Densities of states near the Fermi level of crystals that contain tin

For 16 crystals that contain tin, the densities of states near the Fermi level were calculated with PW91 using FLEUR, and the results are collected in the table below. Prior to these calculations, all structures had been relaxed using PBE. The column for mean atomic mass follows from each formula alone and is independent of the calculations.

```json
[
  {"crystal": "GeSn (zinc blende)", "DOS within 0.2 eV of the Fermi level (states/eV per atom)": 0.06, "mean atomic mass (u)": 95.67},
  {"crystal": "Si3Ge4Sn2C (R3m)", "DOS within 0.2 eV of the Fermi level (states/eV per atom)": 0.09, "mean atomic mass (u)": 62.42},
  {"crystal": "Li2MgSn (Heusler)", "DOS within 0.2 eV of the Fermi level (states/eV per atom)": 0.24, "mean atomic mass (u)": 39.22},
  {"crystal": "Cu3Ag3Sn2 (Pm)", "DOS within 0.2 eV of the Fermi level (states/eV per atom)": 0.29, "mean atomic mass (u)": 93.96},
  {"crystal": "Ag5PdSn2 (Pmm2)", "DOS within 0.2 eV of the Fermi level (states/eV per atom)": 0.29, "mean atomic mass (u)": 110.40},
  {"crystal": "SiSn (P-3m1)", "DOS within 0.2 eV of the Fermi level (states/eV per atom)": 0.30, "mean atomic mass (u)": 73.40},
  {"crystal": "Hg2Sn2TeS3 (Pmmm)", "DOS within 0.2 eV of the Fermi level (states/eV per atom)": 0.31, "mean atomic mass (u)": 107.80},
  {"crystal": "MgAg2SnSe4 (C2/m)", "DOS within 0.2 eV of the Fermi level (states/eV per atom)": 0.35, "mean atomic mass (u)": 84.33},
  {"crystal": "Cu3PtSn4 (P2/m)", "DOS within 0.2 eV of the Fermi level (states/eV per atom)": 0.36, "mean atomic mass (u)": 107.57},
  {"crystal": "CuAgPtSn (F-43m)", "DOS within 0.2 eV of the Fermi level (states/eV per atom)": 0.36, "mean atomic mass (u)": 121.30},
  {"crystal": "CuPdPtSn (F-43m)", "DOS within 0.2 eV of the Fermi level (states/eV per atom)": 0.41, "mean atomic mass (u)": 120.94},
  {"crystal": "CuSn4 (I4/mmm)", "DOS within 0.2 eV of the Fermi level (states/eV per atom)": 0.46, "mean atomic mass (u)": 107.68},
  {"crystal": "Ga2Ni3Sn2 (Cm)", "DOS within 0.2 eV of the Fermi level (states/eV per atom)": 0.48, "mean atomic mass (u)": 78.99},
  {"crystal": "Si2Sn (P6/mmm)", "DOS within 0.2 eV of the Fermi level (states/eV per atom)": 0.56, "mean atomic mass (u)": 58.29},
  {"crystal": "FeSn (P6/mmm)", "DOS within 0.2 eV of the Fermi level (states/eV per atom)": 0.81, "mean atomic mass (u)": 87.28},
  {"crystal": "BaSnN3 (cubic perovskite)", "DOS within 0.2 eV of the Fermi level (states/eV per atom)": 1.21, "mean atomic mass (u)": 59.61}
]
```

In terms of density of states near the Fermi level, BaSnN3 (1.21 states/eV per atom) and GeSn (0.06 states/eV per atom) mark the two ends of the range. In this table the mean atomic mass and the density of states near the Fermi level vary without any obvious connection to one another.